The table below lists the calculated minimum direct gap and effective hole mass of 12 crystals that contain gallium, obtained with PBEsol in SIESTA 5.4.2. The crystal structures used here had previously been relaxed with r2SCAN. These calculations say nothing about whether each crystal can be made, and some are known only on paper.

```
crystal,minimum direct gap (eV),hole mass (mₑ)
GaAlAs2 (P3m1),1.00,0.17
Ga2HgS4 (I-4),1.77,0.43
Al2Ga6AsP7 (P3m1),1.29,0.31
GaB3P4 (Cm),0.76,0.28
AlGa3TlP5 (R3m),0.61,0.22
YSc2Ga2N5 (R3m),0.89,0.49
Ga2CdSe4 (I-4),1.48,0.33
MgScGaO4 (R3m),3.26,1.48
AlGaO3 (Pnma),2.68,1.62
YGaO3 (Pnma),3.89,1.13
BaZrGa2O6 (P4/mmm),2.17,1.15
Ga5As3P2 (Imm2),1.02,0.14
```

The minimum direct gap ranges from 0.61 eV for AlGa3TlP5 up to 3.89 eV for YGaO3. As a rule, though not without exceptions, a larger minimum direct gap goes together with a larger effective hole mass in this table.

Compare Al2Ga6AsP7 with YSc2Ga2N5. With 1.29 eV against 0.89 eV, Al2Ga6AsP7 has the larger minimum direct gap, and still its effective hole mass is smaller: 0.31 mₑ against 0.49 mₑ. If only the 4 crystals that contain oxygen are taken, the mean minimum direct gap is 3.00 eV. Without them it is 1.10 eV.